### Computed elastic constant C33, elastic constant C13 and refractive index of crystals that contain tellurium

The table lists elastic constant C33, elastic constant C13 and refractive index for 10 crystals that contain tellurium. I calculated all values with PBE in VASP.

```
crystal           C33 (GPa)  C13 (GPa)  long-wavelength refractive index
MgZnTe2 (P3m1)        72.46      22.90                             2.654
Mg4TeSe2S (P3m1)      66.36      30.88                             2.189
Mg4Te2SeS (P3m1)      62.27      28.54                             2.245
Mg3TeSeS (P3m1)       76.01      27.66                             2.202
MgTe (wurtzite)       55.99      23.16                             2.341
Ba2TeO (R-3m)         71.83      26.76                             2.447
Y2Te2Se (P-6m2)      112.41      10.51                             2.731
Li2SnTeO6 (R3)       241.42      81.04                             2.106
Mg6TeSe5 (P3m1)       66.21      29.92                             2.197
Mg4Te3Se (P3m1)       58.26      24.85                             2.310
```

Where the elastic constant C13 is higher, the refractive index is mostly lower. Compare Mg4Te2SeS and Mg3TeSeS. The elastic constant C13 of Mg4Te2SeS is higher (28.54 GPa against 27.66 GPa), but its refractive index, 2.245, is higher than that of Mg3TeSeS, 2.202. Y2Te2Se has the highest refractive index in the table, 2.731. Li2SnTeO6 has the lowest, 2.106.